## Table of bulk modulus and elastic constant C13 for crystals that contain osmium

Below are bulk modulus and elastic constant C13 of 9 crystals that contain osmium. All values were calculated with PET-OMAD-S in UPET 0.3.1.

\begin{tabular}{lrrr}
\hline
crystal & structure & bulk modulus (GPa) & C13 (GPa) \\
\hline
LiOsO3 & R3c & 156.83 & 128 \\
In3Os & P4\_2/mnm & 106.35 & 78 \\
OsB2 & P6\_3/mmc & 304.30 & 219 \\
MgZrOs2C4 & P4mm & 209.53 & 162 \\
LaOs2Si2 & I4/mmm & 137.87 & 94 \\
OsO2 & rutile & 289.13 & 218 \\
Al2Os & I4/mmm & 185.95 & 125 \\
ScOs2 & P6\_3/mmc & 238.19 & 191 \\
ZrOs2 & P6\_3/mmc & 263.07 & 202 \\
\hline
\end{tabular}

The highest bulk modulus belongs to OsB2 (304.30 GPa), the lowest bulk modulus to In3Os (106.35 GPa). Bulk modulus tends to be higher where elastic constant C13 is higher. One exception: the elastic constant C13 of LiOsO3 is higher than that of Al2Os, 128 GPa against 125 GPa, yet its bulk modulus, 156.83 GPa, is lower than 185.95 GPa.